Formation energy, mean nearest-neighbour distance and effective hole mass of crystals of three elements

The formation energy, mean nearest-neighbour distance and effective hole mass of 7 crystals of three elements are shown below. They were computed with CP2K 2026.2 at the PBE+D4 level.

\begin{tabular}{lrrr}
\hline
crystal & formation energy (eV/atom) & mean nearest-neighbour distance (Å) & hole mass (mₑ) \\
\hline
Ba2SrCl6 (P-62m) & -2.7555 & 3.115 & 1.3 \\
Al2SiO5 (Pnma) & -2.9511 & 1.684 & 2.4 \\
Ga2SiO5 (Pnma) & -2.1889 & 1.718 & 3.6 \\
Al2SbAs (Pmn2\_1) & -0.2483 & 2.509 & 0.3 \\
GaInS2 (P-6m2) & -0.6672 & 2.446 & 0.3 \\
GaInSe2 (P6\_3mc) & -0.4957 & 2.576 & 0.1 \\
Al2PN (Pmc2\_1) & -0.9045 & 2.022 & 0.4 \\
\hline
\end{tabular}

Among these crystals, the formation energy is highest for Al2SbAs and lowest for Al2SiO5. The values are -0.2483 eV/atom and -2.9511 eV/atom. The table shows a tendency. The larger the effective hole mass, the lower the formation energy, in most cases. Ga2SiO5 goes against this tendency when set beside Ba2SrCl6. Its effective hole mass is larger (3.6 mₑ against 1.3 mₑ). Its formation energy is higher (-2.1889 eV/atom against -2.7555 eV/atom).